# Computed densities of states near the Fermi level of crystals of two elements

For 17 crystals of two elements, the densities of states near the Fermi level given here were computed at the TPSS level using VASP. The crystal structures used here had previously been relaxed with r2SCAN. The mean atomic mass is not a calculated result but follows directly from the chemical formula.

| crystal | structure | DOS within 0.2 eV of the Fermi level (states/eV per atom) | mean atomic mass (u) |
|---|---|---|---|
| TiMo | Cmme | 1.42 | 72 |
| Nb3Ge | Pm-3n | 1.35 | 88 |
| V3Mo | Cmcm | 1.35 | 62 |
| Nb3Mo | Cmcm | 1.04 | 94 |
| Fe2O3 | R-3c | 1.04 | 32 |
| Pd4Mo | I4/m | 0.83 | 104 |
| GaMo | P2_13 | 0.71 | 83 |
| Ag2Mo5 | Fmmm | 0.70 | 99 |
| Hf3Ge2 | P4/mbm | 0.68 | 136 |
| Pd2Si | P6_3/mmc | 0.45 | 80 |
| NiCu5 | C2/m | 0.41 | 63 |
| NiB | Pnma | 0.39 | 35 |
| SbO2 | P4_2/mnm | 0.31 | 51 |
| AsO2 | P4_2/mnm | 0.31 | 36 |
| Cu3Sn | Pmmn | 0.27 | 77 |
| PtSi | Pnma | 0.23 | 112 |
| IrTe2 | C2/m | 0.21 | 149 |

Within this table, knowing the density of states near the Fermi level of a crystal gives little indication of its mean atomic mass. For the 6 entries that contain molybdenum, the density of states near the Fermi level averages 1.01 states/eV per atom. The corresponding mean for the other entries is 0.51 states/eV per atom. Among the crystals listed, TiMo has the highest density of states near the Fermi level, at 1.42 states/eV per atom, while IrTe2 has the lowest, at 0.21 states/eV per atom.